**Calculated values: elastic constant C11, elastic constant C12 and minimum optical phonon frequency of crystals of two elements**

The following 10 crystals of two elements are shown with elastic constant C11, elastic constant C12 and minimum optical phonon frequency. The calculations used PET-OMat-S and were run in UPET 0.3.1. The mean atomic mass is not a calculated result. It follows from the formula.

```
crystal   structure  mean atomic mass (u)  C11 (GPa)  C12 (GPa)  min. optical phonon at Γ (cm⁻¹)
Ge11Pb5        P3m1                   115      70.72         30                             18.1
Mn3Co        P4/mmm                    56     268.80         55                             53.4
Al7Co         P-6m2                    31     132.11         73                             22.5
Al3Rh         P-6m2                    46     152.16         84                             84.5
AlNi4          I4/m                    52     272.36        134                            186.9
Ta3Ga         Pm-3n                   153     242.17        142                             53.1
Co7Cu        P4/mmm                    60     243.84        142                            147.4
ScIr3    Cu3Au type                   155     309.60        174                            114.3
GdIr3          R-3m                   183     271.54        189                             20.8
Nb2Ru3         R-3m                    98     298.86        210                             17.4
```

Most pairs of crystals follow one pattern. The one with the higher elastic constant C11 also has the higher elastic constant C12. An exception is Mn3Co. It has a higher elastic constant C11 than Al3Rh (268.80 GPa and 152.16 GPa), yet a lower elastic constant C12 (55 GPa and 84 GPa). Of these crystals, Nb2Ru3 has the highest elastic constant C12, at 210 GPa. Ge11Pb5 has the lowest elastic constant C12, at 30 GPa.